Young's modulus, mean nearest-neighbour distance and elastic constant C44 for crystals that contain carbon

For 16 crystals that contain carbon, the Young's modulus, mean nearest-neighbour distance and elastic constant C44 below were calculated with MACE-MPA-0 using MACE 0.3.16. Unlike the other columns, the mean atomic mass comes from the formula alone.

<table>
<tr><th>crystal</th><th>structure</th><th>Young's modulus (GPa)</th><th>mean atomic mass (u)</th><th>mean nearest-neighbour distance (Å)</th><th>C44 (GPa)</th></tr>
<tr><td>Ti5NbC3N3</td><td>P3m1</td><td>455</td><td>34</td><td>2.14</td><td>197</td></tr>
<tr><td>Al5Ga5P2C6</td><td>P3m1</td><td>133</td><td>34</td><td>2.05</td><td>46</td></tr>
<tr><td>MgHgC2O6</td><td>R-3</td><td>74</td><td>34</td><td>1.49</td><td>15</td></tr>
<tr><td>NbV3C4</td><td>P4/mmm</td><td>466</td><td>37</td><td>2.07</td><td>148</td></tr>
<tr><td>NbVSiC</td><td>R3m</td><td>175</td><td>46</td><td>2.23</td><td>60</td></tr>
<tr><td>V3WC4</td><td>Pm-3m</td><td>445</td><td>48</td><td>2.11</td><td>132</td></tr>
<tr><td>Ti2TaSiC2</td><td>P3m1</td><td>342</td><td>55</td><td>2.23</td><td>156</td></tr>
<tr><td>ZrMoCS</td><td>P-6m2</td><td>175</td><td>58</td><td>2.30</td><td>66</td></tr>
<tr><td>TiCr2WC2</td><td>P4mm</td><td>368</td><td>60</td><td>1.97</td><td>122</td></tr>
<tr><td>TaVCN</td><td>P3m1</td><td>271</td><td>64</td><td>2.14</td><td>51</td></tr>
<tr><td>Hf2TiC2N</td><td>I4mm</td><td>469</td><td>74</td><td>2.21</td><td>174</td></tr>
<tr><td>Zr3Ta3Al2C4</td><td>P3m1</td><td>284</td><td>77</td><td>2.35</td><td>114</td></tr>
<tr><td>TaNbSiC</td><td>P4/mmm</td><td>266</td><td>78</td><td>2.40</td><td>67</td></tr>
<tr><td>ZrAlWC</td><td>P6_3mc</td><td>213</td><td>79</td><td>2.32</td><td>98</td></tr>
<tr><td>HfTa4NbC2N4</td><td>P3m1</td><td>319</td><td>90</td><td>2.23</td><td>71</td></tr>
<tr><td>Ta4CN3</td><td>P-3m1</td><td>272</td><td>97</td><td>2.19</td><td>110</td></tr>
</table>

The elastic constant C44 is highest for Ti5NbC3N3 and lowest for MgHgC2O6, at 197 GPa and 15 GPa. The Young's modulus mostly follows the elastic constant C44, being higher in crystals whose elastic constant C44 is higher. The tendency fails for Ti2TaSiC2 compared with V3WC4: elastic constant C44 156 GPa against 132 GPa, yet Young's modulus 342 GPa against 445 GPa, so its Young's modulus is lower despite its higher elastic constant C44. Mean elastic constant C44: 162 GPa for the 4 crystals that contain titanium, 82 GPa for the rest.